# Calculated minimum direct gaps for crystals that contain titanium

Here are 9 crystals that contain titanium. The columns show minimum direct gaps. These are calculated values. The method is WC, and the program is ABINIT 10.8.3. A separate method was used for the structures. They were relaxed with PBE first. The atomic mass values are not results of the calculations. They follow from the composition in the formula.

\begin{tabular}{lrrr}
\hline
crystal & structure & minimum direct gap (eV) & mean atomic mass (u) \\
\hline
TiO2 & P6\_222 & 3.4 & 27 \\
Sr2TiSnO6 & I4/m & 2.9 & 44 \\
BaSrTi2O6 & Cm & 2.6 & 42 \\
Zr2HfTiO8 & Cmm2 & 2.6 & 45 \\
HfTiO4 & P-4m2 & 2.4 & 48 \\
Sr2HfTiO6 & P4mm & 2.2 & 50 \\
BaTi2PbO6 & Fm-3m & 1.8 & 54 \\
BaSrTi2O6 & Fm-3m & 1.7 & 42 \\
TiSiO4 & Cmmm & 1.1 & 23 \\
\hline
\end{tabular}

Sort the crystals by mean atomic mass. The minimum direct gap then shows no clear order. The top value of the minimum direct gap belongs to TiO2: 3.4 eV. The bottom value belongs to TiSiO4: 1.1 eV.